Table of outward shift of the neighbours, maximum shift of a host atom and defect formation energy for cadmium vacancies in crystals that contain sulfur

The table below gives the outward shift of the neighbours, maximum shift of a host atom and defect formation energy of 9 cadmium vacancies in crystals that contain sulfur, calculated with PBEsol in the unnamed code.

| crystal | crystal structure | defect | mean outward shift of neighbours (Å) | max. shift of a host atom (Å) | defect formation energy (eV) |
|---|---|---|---|---|---|
| ZnCd5Te5S | P3m1 | Cd vacancy (site 3 of 5), cell of 35 atoms | -0.292 | 0.3 | 2.446 |
| Zn2Cd2HgS5 | R3m | Cd vacancy (site 2 of 2), cell of 29 atoms | -0.183 | 0.2 | 3.467 |
| Cd6Se5S | R3 | Cd vacancy (site 4 of 4), cell of 23 atoms | -0.144 | 0.2 | 3.502 |
| ZnCd3S4 | P-43m | Cd vacancy, cell of 31 atoms | -0.135 | 0.2 | 3.941 |
| Cd5HgS6 | P3m1 | Cd vacancy (site 4 of 5), cell of 35 atoms | -0.134 | 0.2 | 3.870 |
| MgZn2CdS4 | P3m1 | Cd vacancy, +1.5% biaxial strain in the (0001) plane, cell of 31 atoms | -0.133 | 0.2 | 3.872 |
| Cd3Hg2S5 | R3m | Cd vacancy (site 3 of 3), cell of 29 atoms | -0.133 | 0.2 | 3.671 |
| ZnCd6Se3S4 | R3m | Cd vacancy (site 4 of 6), cell of 41 atoms | -0.109 | 0.2 | 3.861 |
| MgCd5S6 | P3m1 | Cd vacancy (site 3 of 5), cell of 47 atoms | -0.072 | 0.1 | 4.146 |

Here maximum shift of a host atom and defect formation energy tend to go in opposite directions: where the maximum shift of a host atom is larger, the defect formation energy is mostly lower. The highest defect formation energy in the table belongs to the Cd vacancy in MgCd5S6, at 4.146 eV, and the lowest to the Cd vacancy in ZnCd5Te5S, at 2.446 eV. We consider only neutral defects, with energies given for exchange of atoms with the pure elements.